**A table of calculated mean nearest-neighbour distance, formation energy and density for crystals of space group R3c**

Using SevenNet 0.13.0 and SevenNet-0, we determined the mean nearest-neighbour distance, formation energy and density of 7 crystals of space group R3c. The table summarizes these results.

\begin{tabular}{lrrr}
\hline
crystal & mean nearest-neighbour distance (Å) & formation energy (eV/atom) & density (g/cm³) \\
\hline
ZnSiO3 & 1.833 & -2.028 & 5.39 \\
ZnGeO3 & 1.919 & -1.518 & 6.19 \\
GdGaO3 & 2.038 & -2.670 & 7.75 \\
ZnSnO3 & 2.036 & -1.560 & 6.56 \\
LaGaSe3 & 2.489 & -1.187 & 4.71 \\
GaInS3 & 2.353 & -0.484 & 4.34 \\
TiGaO3 & 1.967 & -2.326 & 5.17 \\
\hline
\end{tabular}

The data showed a general tendency for the density to be lower where the formation energy was higher. One deviation concerned ZnGeO3 and TiGaO3. Although ZnGeO3 had the higher formation energy, with -1.518 eV/atom against -2.326 eV/atom, its density (6.19 g/cm³) was higher than that of TiGaO3 (5.17 g/cm³). Along the series ZnSiO3 5.39 g/cm³, ZnGeO3 6.19 g/cm³, ZnSnO3 6.56 g/cm³, in which one element was replaced by the next one down its group, the density rose at every step. The density ranged from 4.34 g/cm³ for GaInS3 to 7.75 g/cm³ for GdGaO3.